# Table of density of states near the Fermi level and change in volume per atom for point defects in crystals that contain sulfur

The table lists density of states near the Fermi level and change in volume per atom for 18 point defects in crystals that contain sulfur. I calculated every value with optB88-vdW, running CP2K 2026.2.

| crystal | crystal structure | defect | DOS within 0.4 eV of the Fermi level (states/eV per atom) | change in volume (%) |
|---|---|---|---|---|
| TaNbTe2SeS | P3m1 | N-doped, cell of 36 atoms | 0.718 | −0.7 |
| TaMoS4 | P-6m2 | Cl-doped, cell of 24 atoms | 0.482 | −0.6 |
| W2Te3S | Pm | 25% Sb | 0.461 | 3.5 |
| TaWS4 | P-6m2 | Nb-doped, cell of 24 atoms | 0.447 | 1.2 |
| Hf2TeSeS2 | Pm | Ta-doped, cell of 24 atoms | 0.408 | −1.5 |
| ReSnS4 | P-6m2 | Sb-doped, cell of 24 atoms | 0.362 | 1.8 |
| TaWSeS3 | P3m1 | 5.56% Sb | 0.359 | 2.4 |
| HfWTe3S | P3m1 | In-doped, cell of 24 atoms | 0.335 | 1.0 |
| TaWTeS3 | P3m1 | 8.33% Cl | 0.301 | 0.2 |
| ReWMo2S8 | Pmm2 | 6.25% P | 0.298 | −1.2 |
| NbSn2Se3S3 | P3m1 | As-doped, cell of 36 atoms | 0.272 | −0.2 |
| Pt4Se7S | Pm | 14.3% As | 0.246 | −3.7 |
| Zr2Hf3Te5S5 | P3m1 | 25% Sc | 0.241 | −0.3 |
| TaNbS8 | P422 | 6.25% Se | 0.240 | 1.1 |
| Ir3S8 | R-3 | Cl-doped, cell of 33 atoms | 0.229 | 0.9 |
| HfTeS | P3m1 | Cl-doped, cell of 27 atoms | 0.216 | 0.2 |
| HfTiSn2S8 | Cm | Bi-doped, cell of 24 atoms | 0.210 | 1.5 |
| PtSeS | P3m1 | 8.33% P | 0.184 | −1.6 |

The change in volume per atom and the density of states near the Fermi level don't seem to be related in any clear way here. N-doped TaNbTe2SeS has the highest density of states near the Fermi level in the table, at 0.718 states/eV per atom, and PtSeS with 8.33% P the lowest, at 0.184 states/eV per atom. On average, the density of states near the Fermi level is 0.424 states/eV per atom for the 6 crystals that contain tantalum and 0.288 states/eV per atom for the others.